# Worked example: band gaps of crystals of space group P-43m that contain sulfur

This table gives calculated values of band gaps for 6 crystals of space group P-43m that contain sulfur. The calculations were done with HSE06 in VASP. These calculations start from crystal structures that had been relaxed with another method, namely r2SCAN. Unlike the other columns, the mean atomic mass is simply worked out from the formula of each crystal.

| crystal | band gap (eV) | mean atomic mass (u) |
|---|---|---|
| Zn3CdS4 | 2.96 | 54.60 |
| Cu3BiS4 | 0.00 | 65.98 |
| Zn4SeS3 | 3.04 | 54.58 |
| Hg4Se3S | 0.00 | 133.92 |
| Mg3ZnS4 | 4.12 | 33.32 |
| MgZn3S4 | 3.58 | 43.59 |

In most cases, a crystal whose band gap is larger has a lower mean atomic mass.